## Formation energy and volume per atom of crystals of space group I-4m2: calculated values

For each of 15 crystals of space group I-4m2, the formation energy and volume per atom were calculated with r2SCAN using GPAW 26.7.0 and are given in the table below.

```
crystal    formation energy (eV/atom)  volume per atom (Å³)
NbWO4                           -2.33                11.183
GeSb2Se4                        -0.14                25.999
Ga3Sb2As                        -0.29                26.698
TlAgSe2                         -0.02                25.107
TaWO4                           -2.35                11.237
GeSb2Te4                         0.01                31.589
LuSc2AlN4                       -1.80                11.280
Lu2ScInN4                       -1.52                12.731
TiNbO4                          -3.03                12.359
Au4NCl                           0.59                18.825
TiWO4                           -2.56                10.951
WMoN                            -0.23                12.003
AlIn2SbP2                       -0.37                26.451
BaSrCu4O4                       -1.47                15.698
GeSb2S4                         -0.16                22.951
```

Sorting by formation energy shows a tendency: a higher formation energy is usually paired with a larger volume per atom. The tendency does not hold for Au4NCl and Ga3Sb2As. Although Au4NCl has the higher formation energy, 0.59 eV/atom against -0.29 eV/atom, its volume per atom of 18.825 Å³ is smaller than the 26.698 Å³ of Ga3Sb2As. Another deviation occurs between NbWO4 and TiNbO4. The formation energy is higher for NbWO4 (-2.33 eV/atom) than for TiNbO4 (-3.03 eV/atom), whereas the volume per atom is smaller for NbWO4 (11.183 Å³) than for TiNbO4 (12.359 Å³). The 5 crystals that contain oxygen have a mean formation energy of -2.35 eV/atom. The others average -0.39 eV/atom.